## Point defects in crystals that contain tantalum: density of states near the Fermi level and defect formation energy

So what we're looking at is density of states near the Fermi level and defect formation energy for 8 point defects in crystals that contain tantalum, all calculated with r2SCAN+rVV10 in the unnamed plane-wave code.

```
crystal,crystal structure,defect,DOS within 0.4 eV of the Fermi level (states/eV per atom),defect formation energy (eV)
TaNb4N5,P-6m2,"Ta vacancy, cell of 39 atoms",0.185,4.12
TiTaNb2C4,P2/m,"Nb vacancy (site 1 of 2), cell of 31 atoms",0.255,5.38
TaNbAsP,Imm2,"P vacancy, cell of 35 atoms",0.280,4.78
TaMo3S8,Pmm2,"S vacancy (site 1 of 4), cell of 23 atoms",0.288,3.52
TaS2,R3m,"S vacancy (site 3 of 4), cell of 23 atoms",0.506,3.52
TaSn2,I4/mcm,"Ta vacancy, cell of 23 atoms",0.566,1.42
TaNbCo6,P-6m2,"H interstitial, cell of 25 atoms",0.805,-0.16
Ta3Nb,Fm-3m,"Ta vacancy (next to 8 Ta), cell of 31 atoms",1.168,3.22
```

Now compare density of states near the Fermi level with defect formation energy: crystals with a higher density of states near the Fermi level mostly have a lower defect formation energy. If you compare the Nb vacancy in TiTaNb2C4 with the Ta vacancy in TaNb4N5, it goes against the trend. The Nb vacancy in TiTaNb2C4 has the higher density of states near the Fermi level (0.255 states/eV per atom against 0.185 states/eV per atom), and still its defect formation energy (5.38 eV) is higher than that of the Ta vacancy in TaNb4N5 (4.12 eV). For density of states near the Fermi level, the two ends are the Ta vacancy in Ta3Nb at 1.168 states/eV per atom and the Ta vacancy in TaNb4N5 at 0.185 states/eV per atom. The energies below are for neutral defects, with atoms exchanged with the pure elements.